Crystals that contain oxygen compared by mean nearest-neighbour distance and formation energy

Calculations with SevenNet-l3i5+D3(BJ) in SevenNet 0.13.0 provided the mean nearest-neighbour distance and formation energy of 10 crystals that contain oxygen, which are summarized in the table below. The mean atomic mass requires no calculation of the crystal. It is obtained from the formula alone.

```
crystal	mean atomic mass (u)	mean nearest-neighbour distance (Å)	formation energy (eV/atom)
Al3InP2O10 (P1)	26.11	1.672	-2.5014
ZrTi2O6 (Immm)	31.44	2.076	-2.9870
NaLiTaNbO6 (R3)	39.98	1.979	-2.5878
SrZrO3 (cubic perovskite)	45.37	2.260	-3.2708
BaTiO3 (cubic perovskite)	46.64	2.170	-3.1770
LiTaNbAgO6 (R3)	48.47	1.992	-2.2085
AgAsO2 (C2)	53.70	1.918	-0.7710
SrSnO2 (P2_1/c)	59.58	2.220	-2.1172
La3YO6 (Pm)	60.16	2.348	-3.5250
LaLu2YO6 (Pm)	67.38	2.232	-3.6070
```

When the crystals are compared pairwise, the one with the larger mean nearest-neighbour distance mostly has the lower formation energy. Against this trend, SrSnO2 has a larger mean nearest-neighbour distance than NaLiTaNbO6 (2.220 Å versus 1.979 Å), and still the formation energy of SrSnO2 is higher: -2.1172 eV/atom against -2.5878 eV/atom. Although SrSnO2 and LaLu2YO6 are very close in mean nearest-neighbour distance, at 2.220 Å and 2.232 Å, their values of the formation energy, -2.1172 eV/atom and -3.6070 eV/atom, are clearly apart.